## Table of density, formation energy and lattice parameter a for crystals of space group P-43m that contain antimony

7 crystals of space group P-43m that contain antimony listed. Their density, formation energy and lattice parameter a were calculated with PBE, run in CP2K. Mean atomic mass was taken from the chemical formula. No calculation involved.

```
crystal   mean atomic mass (u)  density (g/cm³)  formation energy (eV/atom)  a (Å)
GaIn3Sb4                112.65              5.3                      -0.142   6.56
Ga4SbAs3                 78.18              5.1                      -0.284   5.89
AlIn3Sb4                107.31              5.1                      -0.130   6.55
In4SbAs3                100.73              5.3                      -0.202   6.32
Ga3InSb4                101.38              5.3                      -0.154   6.35
Al3GaSb4                 79.71              4.4                      -0.185   6.24
Al4SbAs3                 56.81              3.7                      -0.396   5.86
```

Lattice parameter a runs from 5.86 Å for Al4SbAs3 up to 6.56 Å for GaIn3Sb4. Ranking by lattice parameter a matches ranking by mean atomic mass for every crystal. PBE volumes: usually slightly above measured values. Densities: slightly below.